Calculated maximum atomic spin moment, formation energy and volume per atom of 16 crystals that contain strontium are given below. Method: PBE+U. Program: VASP 6.6.1. The column of mean atomic mass follows directly from each formula.

| crystal | structure | mean atomic mass (u) | max. spin moment of an atom (μB) | formation energy (eV/atom) | volume per atom (Å³) |
|---|---|---|---|---|---|
| Sr2VAlO5 | Ima2 | 37.02 | 1.9 | -3.14 | 13.6 |
| SrSc2NiO5 | I4/mcm | 35.14 | 1.7 | -3.01 | 11.7 |
| Sr2CaV2O7 | I4/mmm | 35.77 | 1.0 | -2.96 | 12.8 |
| Ba2SrV2O7 | I4/mmm | 48.01 | 1.0 | -2.94 | 14.1 |
| Sr3LiVO6 | R-3c | 37.89 | 0.0 | -2.88 | 13.6 |
| SrCa3Cr4O12 | Pm | 30.39 | 2.1 | -2.61 | 11.1 |
| Sr2NiGe2O7 | P2_12_12 | 40.93 | 1.8 | -2.47 | 15.3 |
| SrNiGeO4 | Pnma | 40.42 | 1.8 | -2.30 | 14.3 |
| Sr3Co2O6 | R-3c | 43.34 | 0.0 | -2.28 | 12.7 |
| Sr2FeBiO6 | I4/mmm | 53.61 | 4.2 | -2.23 | 13.9 |
| SrCrNiO4 | Pmmn | 37.47 | 2.3 | -2.17 | 12.8 |
| SrVMn2O7 | Pmmn | 32.77 | 2.9 | -2.15 | 14.5 |
| SrNi2B2O7 | C2 | 28.22 | 2.1 | -2.12 | 14.9 |
| Sr4Fe9O17 | C2 | 37.50 | 4.3 | -2.09 | 13.0 |
| Sr2MnTl2O6 | I4/mmm | 66.81 | 3.8 | -2.03 | 15.0 |
| SrCo4BiO7 | Cmc2_1 | 49.56 | 2.6 | -1.63 | 14.3 |

As a tendency, formation energy is higher in crystals whose maximum atomic spin moment is larger. The tendency does not hold for Sr2VAlO5 and Sr3Co2O6. Although the maximum atomic spin moment of Sr2VAlO5 (1.9 μB) is larger than that of Sr3Co2O6 (0.0 μB), its formation energy (-3.14 eV/atom) is lower than that of Sr3Co2O6 (-2.28 eV/atom).